**Crystals that contain copper and their elastic constant C12, volume per atom and Young's modulus**

The following table contains calculated values: the elastic constant C12, volume per atom and Young's modulus of 10 crystals that contain copper, obtained with PET-OMat-S in UPET.

```
crystal            C12 (GPa)  volume per atom (Å³)  Young's modulus (GPa)
Co7Cu (P4/mmm)         142.4                  11.0                    226
CuPdSn2 (P-3m1)         85.5                  20.0                     59
Al5FeCu4 (P4/mmm)      112.9                  12.9                    117
Cu8Ru (I4/mmm)          87.8                  12.1                    134
Ti3TaCu2 (P4/mmm)       85.8                  15.6                    119
Ti3Cu2Mo (P4/mmm)      122.5                  15.0                    105
NiCu2Sn (F-43m)        125.2                  13.8                     76
Al3CoCu2 (P4/mmm)      129.7                  12.7                    136
La2CuPd (P4/mmm)        48.1                  24.7                     34
Cu2Pb (I4/mmm)          74.3                  17.8                     37
```

- The volume per atom is largest for La2CuPd, at 24.7 Å³, and smallest for Co7Cu, at 11.0 Å³.
- A tendency can be seen in the table: a larger volume per atom mostly comes with a lower Young's modulus.
- An exception is Ti3TaCu2. Its volume per atom of 15.6 Å³ exceeds the 13.8 Å³ of NiCu2Sn, but its Young's modulus, 119 GPa, is higher than that of NiCu2Sn, 76 GPa.